For 11 crystals that contain magnesium, the densities of states near the Fermi level given here were calculated with PBE, using CP2K 2026.2. The mean atomic mass follows from the formula, so it is not a calculated result.

```
crystal    structure  DOS within 0.2 eV of the Fermi level (states/eV per atom)  mean atomic mass (u)
Y3Mg4Sc        Im-3m                                                      1.249                  51.1
YMg        CsCl type                                                      1.229                  56.6
LuMg6Sc        P-6m2                                                      0.810                  45.7
MgHf4Pt         C2/m                                                      0.658                 155.6
MgTiHg6        P-6m2                                                      0.650                 159.5
Mg2Ni2Sn      P4/mbm                                                      0.592                  56.9
MgRhAs2          R3m                                                      0.576                  69.3
MgHfOs2C4       P4mm                                                      0.505                  78.9
MgZn2Ni       P4/mmm                                                      0.403                  53.4
Mg3BiAs         Cmme                                                      0.266                  71.4
BaMgCd2O4     P4/mmm                                                      0.093                  56.3
```

The density of states near the Fermi level ranges from 0.093 states/eV per atom for BaMgCd2O4 to 1.249 states/eV per atom for Y3Mg4Sc. The mean atomic mass does not follow the density of states near the Fermi level in any clear way here.